This table lists the minimum direct gaps of 10 crystals that contain silicon, which I calculated with MS2 in GPAW. The geometries were relaxed with PBEsol in a separate step before I ran these calculations. Note on the mean atomic mass: it is derived from the formula, not from the calculations.

| crystal | mean atomic mass (u) | minimum direct gap (eV) |
|---|---|---|
| SiO2 (rutile) | 20.0 | 6.055 |
| SiGeO4 (I-4) | 27.5 | 5.280 |
| Sc2SiGeO7 (Cm) | 27.5 | 5.184 |
| HfSiO4 (F-43m) | 45.1 | 5.157 |
| SiGeO4 (C2) | 27.5 | 4.793 |
| Hf3Si3N8 (P-6) | 52.3 | 2.556 |
| SiSnC2 (P-4m2) | 42.7 | 2.223 |
| SnSiO4 (P-4m2) | 35.1 | 2.105 |
| Si3Ge (R3m) | 39.2 | 1.729 |
| SiGe2Sn (P-4m2) | 73.0 | 0.516 |

I find the largest minimum direct gap for SiO2 (6.055 eV) and the smallest minimum direct gap for SiGe2Sn (0.516 eV). Most crystals with a larger minimum direct gap come out with a lower mean atomic mass. This does not hold for HfSiO4 and SnSiO4: HfSiO4 has the larger minimum direct gap of the two, 5.157 eV against 2.105 eV, and still the higher mean atomic mass, 45.1 u against 35.1 u. Hf3Si3N8 and Si3Ge also go against the tendency. Hf3Si3N8 has the larger minimum direct gap (2.556 eV against 1.729 eV), yet its mean atomic mass of 52.3 u is higher than that of Si3Ge, which is 39.2 u. I split the table into the 6 crystals that contain oxygen and the others. The mean minimum direct gap is 4.762 eV for the first group and 1.756 eV for the second.